Minimum direct gaps of crystals of space group Fd-3m that contain oxygen, as calculated

For 15 crystals of space group Fd-3m that contain oxygen we calculated the minimum direct gaps with r2SCAN in VASP 6.6.1, and the table collects the results. These calculations use structures that were relaxed with a different method, PBEsol. The mean atomic mass is just the formula's atomic masses averaged, so it is not an output of the calculations.

| crystal | mean atomic mass (u) | minimum direct gap (eV) |
|---|---|---|
| La2Pt2O7 | 70.91 | 1.6 |
| La2Hf2O7 | 67.89 | 5.0 |
| Lu2Sn2O7 | 63.58 | 3.4 |
| Ta2Cd2O7 | 63.52 | 3.1 |
| La2Sn2O7 | 57.02 | 3.5 |
| Ta2Zn2O7 | 54.97 | 2.6 |
| Rh3O4 | 53.25 | 0.6 |
| La2Zr2O7 | 52.02 | 4.5 |
| NaTaO3 | 50.39 | 3.6 |
| SnO2 | 50.24 | 2.5 |
| Nb2Cd2O7 | 47.51 | 3.0 |
| RbGaO2 | 46.80 | 3.3 |
| In2Ge2O7 | 44.26 | 2.1 |
| Sc2Sn2O7 | 39.94 | 3.5 |
| Ca2Nb2O7 | 34.36 | 2.0 |

The minimum direct gap spans from 0.6 eV for Rh3O4 up to 5.0 eV for La2Hf2O7. If you look for a relation between the mean atomic mass and the minimum direct gap here, you won't find a clear one.